## Crystals of space group P-4m2, with heat capacity at 300 K and shear modulus

Given below are heat capacity at 300 K and shear modulus of 18 crystals of space group P-4m2, as calculated with PET-OMAD-S using UPET 0.3.1.

\begin{tabular}{lrr}
\hline
crystal & isobaric heat capacity at 300 K (J/(K·mol of atoms)) & shear modulus (GPa) \\
\hline
InBN2 & 16 & 118.62 \\
InB3P4 & 18 & 73.46 \\
Al2PN & 19 & 66.13 \\
Y3GaN4 & 20 & 30.01 \\
Si7Ge & 21 & 49.32 \\
Al3InP4 & 21 & 37.48 \\
AlInP2 & 22 & 33.83 \\
Al2SbP & 22 & 33.40 \\
GaInP2 & 22 & 34.54 \\
GaIn3P4 & 23 & 33.20 \\
MgHgS2 & 23 & 15.99 \\
ZnCd3S4 & 23 & 19.95 \\
Al3InSb4 & 23 & 26.42 \\
GaInAs2 & 24 & 29.19 \\
Cd2TeSe & 24 & 13.63 \\
ZnCd3Te4 & 24 & 15.62 \\
LuYPt2Sb2 & 24 & 52.85 \\
Na2MgZnAs2 & 25 & 21.55 \\
\hline
\end{tabular}

Where the shear modulus is higher, the heat capacity at 300 K is usually lower. The trend is not followed by LuYPt2Sb2 and Y3GaN4. The shear modulus of LuYPt2Sb2 is higher (52.85 GPa, against 30.01 GPa for Y3GaN4), while the heat capacity at 300 K of LuYPt2Sb2, at 24 J/(K·mol of atoms), is higher than the 20 J/(K·mol of atoms) of Y3GaN4. Averaged over the 3 crystals that contain nitrogen, the shear modulus is 71.59 GPa. Over the remaining crystals it is 32.70 GPa.